### Band gaps for a set of crystals with the half-Heusler structure

We calculated the band gaps of 11 crystals with the half-Heusler structure with PBEsol, using GPAW, and collected the results in the table below. Before these calculations, all structures were relaxed with r2SCAN. The mean atomic mass needs no calculation of this kind, since the formula fixes it.

```
crystal  mean atomic mass (u)  band gap (eV)
TaFeSb                  119.5            0.8
MgCuSn                   68.9            0.0
HfNiSn                  118.6            0.4
MgCuSb                   69.9            0.0
TiCoBi                  105.3            0.9
LiMgAs                   35.4            1.4
TiRhAs                   75.2            0.8
ZrCoSb                   90.6            1.1
TiRuTe                   92.2            0.8
HfRhAs                  118.8            0.4
ZrRhAs                   89.7            1.3
```

Going down the group in the series TiRhAs 0.8 eV, ZrRhAs 1.3 eV, HfRhAs 0.4 eV, the band gap does not change in one direction throughout. The mean atomic mass and the band gap appear unrelated in this table, at least in any clear way.